All values in the table were calculated with TM in VASP and give the maximum gap near the Fermi level and maximum atomic spin moment of 6 point defects in crystals that contain nitrogen. The calculations use structures previously relaxed with r2SCAN.

\begin{tabular}{lrrrr}
\hline
crystal & crystal structure & defect & max. gap near the Fermi level (eV) & max. spin moment of an atom (μB) \\
\hline
SiC2N4 & Pn-3m & Ga-doped, cell of 56 atoms & 4.3 & 0.054 \\
MgCN2 & R-3m & close pair of Ge dopants, cell of 64 atoms & 1.6 & 0.518 \\
Mg2InPN4 & Pmn2\_1 & Hg-doped, cell of 64 atoms & 1.5 & 0.297 \\
AlN & zinc blende & Ni-doped, cell of 54 atoms & 1.4 & 1.711 \\
GaN & wurtzite & 5.56\% Au & 0.8 & 0.536 \\
Hf3N4 & I-43d & Cr-doped, cell of 28 atoms & 0.2 & 1.999 \\
\hline
\end{tabular}

- Crystals with a larger maximum gap near the Fermi level tend to have a smaller maximum atomic spin moment.
- MgCN2 (close pair of Ge dopants) runs against this tendency: its maximum gap near the Fermi level is larger than that of Hg-doped Mg2InPN4 (1.6 eV vs. 1.5 eV), but its maximum atomic spin moment is larger (0.518 μB vs. 0.297 μB).
- In the table, the largest maximum gap near the Fermi level belongs to Ga-doped SiC2N4 (4.3 eV) and the smallest maximum gap near the Fermi level to Cr-doped Hf3N4 (0.2 eV).